Summary of minimum optical phonon frequency and mean nearest-neighbour distance in crystals of space group Cm

Using the unnamed code with PBEsol, we computed the minimum optical phonon frequency and mean nearest-neighbour distance of 12 crystals of space group Cm. The table summarizes the results.

<table>
<tr><th>crystal</th><th>min. optical phonon at Γ (cm⁻¹)</th><th>mean nearest-neighbour distance (Å)</th></tr>
<tr><td>Al3GaO6</td><td>155.28</td><td>1.8005</td></tr>
<tr><td>LuAl2GaO6</td><td>88.12</td><td>1.8491</td></tr>
<tr><td>AlIn3N4</td><td>88.30</td><td>2.0206</td></tr>
<tr><td>Ti3NbCN3</td><td>182.42</td><td>2.1092</td></tr>
<tr><td>Li2GeSe3</td><td>34.48</td><td>2.3453</td></tr>
<tr><td>Si7Ge4Sn</td><td>51.76</td><td>2.3858</td></tr>
<tr><td>Si3Sn2</td><td>58.55</td><td>2.4636</td></tr>
<tr><td>AlIn4Sb2P3</td><td>31.37</td><td>2.5366</td></tr>
<tr><td>In4Te5O</td><td>15.17</td><td>2.5435</td></tr>
<tr><td>In4SbAsP2</td><td>36.46</td><td>2.5890</td></tr>
<tr><td>HgCdSe2</td><td>21.43</td><td>2.6409</td></tr>
<tr><td>Cd2PbTe2Se</td><td>12.87</td><td>2.7704</td></tr>
</table>

Across the table, minimum optical phonon frequency and mean nearest-neighbour distance mostly move in opposite directions, a higher minimum optical phonon frequency usually meaning a smaller mean nearest-neighbour distance. Despite a minimum optical phonon frequency of 182.42 cm⁻¹, higher than the 88.12 cm⁻¹ of LuAl2GaO6, Ti3NbCN3 has a mean nearest-neighbour distance of 2.1092 Å, which is larger than the 1.8491 Å of LuAl2GaO6.

These results say nothing about whether each crystal can be made, and some are known only on paper.